**Calculated distance to the site's neighbours, density of states near the Fermi level and change in volume per atom of point defects in crystals that contain aluminium**

The table lists the distance to the site's neighbours, density of states near the Fermi level and change in volume per atom of 19 point defects in crystals that contain aluminium, which we calculate with r2SCAN+rVV10 in the unnamed code.

```json
[
  {"crystal": "AlPt3", "crystal structure": "I4/mcm", "defect": "Ni-doped, cell of 32 atoms", "mean distance to neighbours (Å)": 2.7057, "DOS within 0.4 eV of the Fermi level (states/eV per atom)": 0.522, "change in volume (%)": -0.927},
  {"crystal": "ZnAlCu12Bi2", "crystal structure": "P-6m2", "defect": "16.7% Pb", "mean distance to neighbours (Å)": 2.7090, "DOS within 0.4 eV of the Fermi level (states/eV per atom)": 0.281, "change in volume (%)": -0.600},
  {"crystal": "AlCo2Si2", "crystal structure": "P-3m1", "defect": "Ge-doped, cell of 45 atoms", "mean distance to neighbours (Å)": 2.5756, "DOS within 0.4 eV of the Fermi level (states/eV per atom)": 0.322, "change in volume (%)": 0.499},
  {"crystal": "Al7Cu", "crystal structure": "P2/m", "defect": "Sn-doped, cell of 32 atoms", "mean distance to neighbours (Å)": 2.9102, "DOS within 0.4 eV of the Fermi level (states/eV per atom)": 0.368, "change in volume (%)": 1.999},
  {"crystal": "AlFeCo2", "crystal structure": "Heusler", "defect": "Zn-doped, cell of 32 atoms", "mean distance to neighbours (Å)": 2.4540, "DOS within 0.4 eV of the Fermi level (states/eV per atom)": 0.453, "change in volume (%)": -0.072},
  {"crystal": "Al8CoCuRu2", "crystal structure": "P4/mmm", "defect": "Pd-doped, cell of 48 atoms", "mean distance to neighbours (Å)": 2.5436, "DOS within 0.4 eV of the Fermi level (states/eV per atom)": 0.331, "change in volume (%)": 0.164},
  {"crystal": "AlPd", "crystal structure": "P2_13", "defect": "Au-doped, cell of 32 atoms", "mean distance to neighbours (Å)": 2.8103, "DOS within 0.4 eV of the Fermi level (states/eV per atom)": 0.202, "change in volume (%)": 0.608},
  {"crystal": "AlNi7", "crystal structure": "Fm-3m", "defect": "Zn-doped, cell of 32 atoms", "mean distance to neighbours (Å)": 2.4722, "DOS within 0.4 eV of the Fermi level (states/eV per atom)": 0.973, "change in volume (%)": -0.083},
  {"crystal": "AlNi", "crystal structure": "CsCl type", "defect": "Sb-doped, cell of 32 atoms", "mean distance to neighbours (Å)": 2.5373, "DOS within 0.4 eV of the Fermi level (states/eV per atom)": 0.398, "change in volume (%)": 2.027},
  {"crystal": "Al", "crystal structure": "hcp", "defect": "3.12% In", "mean distance to neighbours (Å)": 2.9083, "DOS within 0.4 eV of the Fermi level (states/eV per atom)": 0.374, "change in volume (%)": 2.086},
  {"crystal": "Al3Ni", "crystal structure": "Cmmm", "defect": "12.5% Pd", "mean distance to neighbours (Å)": 2.7467, "DOS within 0.4 eV of the Fermi level (states/eV per atom)": 0.398, "change in volume (%)": 1.049},
  {"crystal": "TaAl5Rh4", "crystal structure": "P4/mmm", "defect": "Ge-doped, cell of 40 atoms", "mean distance to neighbours (Å)": 2.5539, "DOS within 0.4 eV of the Fermi level (states/eV per atom)": 0.341, "change in volume (%)": 0.241},
  {"crystal": "TiAl", "crystal structure": "P4/mmm", "defect": "Ge-doped, cell of 32 atoms", "mean distance to neighbours (Å)": 2.8144, "DOS within 0.4 eV of the Fermi level (states/eV per atom)": 0.779, "change in volume (%)": -0.439},
  {"crystal": "Al4Ni3Rh", "crystal structure": "P4/mmm", "defect": "Cu-doped, cell of 32 atoms", "mean distance to neighbours (Å)": 2.4920, "DOS within 0.4 eV of the Fermi level (states/eV per atom)": 0.436, "change in volume (%)": 0.534},
  {"crystal": "Al5GaAs3N3", "crystal structure": "P3m1", "defect": "5% Hg", "mean distance to neighbours (Å)": 2.4325, "DOS within 0.4 eV of the Fermi level (states/eV per atom)": 0.077, "change in volume (%)": 1.364},
  {"crystal": "Al3Co", "crystal structure": "P4/mmm", "defect": "Zn-doped, cell of 32 atoms", "mean distance to neighbours (Å)": 2.6062, "DOS within 0.4 eV of the Fermi level (states/eV per atom)": 0.432, "change in volume (%)": 1.141},
  {"crystal": "AlGa8Ni6", "crystal structure": "R-3", "defect": "Zn-doped, cell of 30 atoms", "mean distance to neighbours (Å)": 2.4277, "DOS within 0.4 eV of the Fermi level (states/eV per atom)": 0.275, "change in volume (%)": -0.087},
  {"crystal": "Al2Pt", "crystal structure": "antifluorite", "defect": "Sn-doped, cell of 48 atoms", "mean distance to neighbours (Å)": 2.7669, "DOS within 0.4 eV of the Fermi level (states/eV per atom)": 0.348, "change in volume (%)": 1.575},
  {"crystal": "AlCuPt2", "crystal structure": "P4/mmm", "defect": "Au-doped, cell of 32 atoms", "mean distance to neighbours (Å)": 2.7549, "DOS within 0.4 eV of the Fermi level (states/eV per atom)": 0.202, "change in volume (%)": 1.537}
]
```

We find no clear connection between the change in volume per atom and the density of states near the Fermi level of these crystals. With 0.973 states/eV per atom, Zn-doped AlNi7 tops the table in density of states near the Fermi level, and Al5GaAs3N3 with 5% Hg comes last with 0.077 states/eV per atom.